For 6 films that contain sulfur, the band gap, electron affinity and ionisation energy were calculated with r2SCAN+D4 using VASP 6.6.1, and the table gives the results. The geometries used here were relaxed with PBEsol in an earlier step.

<table>
<tr><th>crystal</th><th>crystal structure</th><th>film</th><th>band gap (eV)</th><th>electron affinity (eV)</th><th>ionisation energy (eV)</th></tr>
<tr><td>BaAg2S2(11-20)</td><td>P-3m1</td><td>8.6 Å</td><td>1.5</td><td>2.6</td><td>4.12</td></tr>
<tr><td>InS(001)</td><td>Pnnm</td><td>3.9 Å</td><td>1.8</td><td>3.9</td><td>5.74</td></tr>
<tr><td>Zn3Hg2SeS4(010)</td><td>Imm2</td><td>4.0 Å</td><td>1.8</td><td>3.6</td><td>5.46</td></tr>
<tr><td>NaBiSeS(11-20)</td><td>R3m</td><td>8.2 Å</td><td>2.0</td><td>3.0</td><td>4.98</td></tr>
<tr><td>Lu2S3(0001)</td><td>R-3c</td><td>6.0 Å</td><td>2.1</td><td>2.8</td><td>4.91</td></tr>
<tr><td>MgZn2S3(100)</td><td>I-4m2</td><td>3.8 Å</td><td>3.5</td><td>3.0</td><td>6.52</td></tr>
</table>

Of all entries, MgZn2S3(100) reaches the highest ionisation energy (6.52 eV) and BaAg2S2(11-20) the lowest (4.12 eV). The electron affinity and the ionisation energy mostly rise together across the table. Zn3Hg2SeS4(010) and MgZn2S3(100) run against this tendency: Zn3Hg2SeS4(010) has the larger electron affinity (3.6 eV against 3.0 eV), yet its ionisation energy is lower, 5.46 eV against 6.52 eV.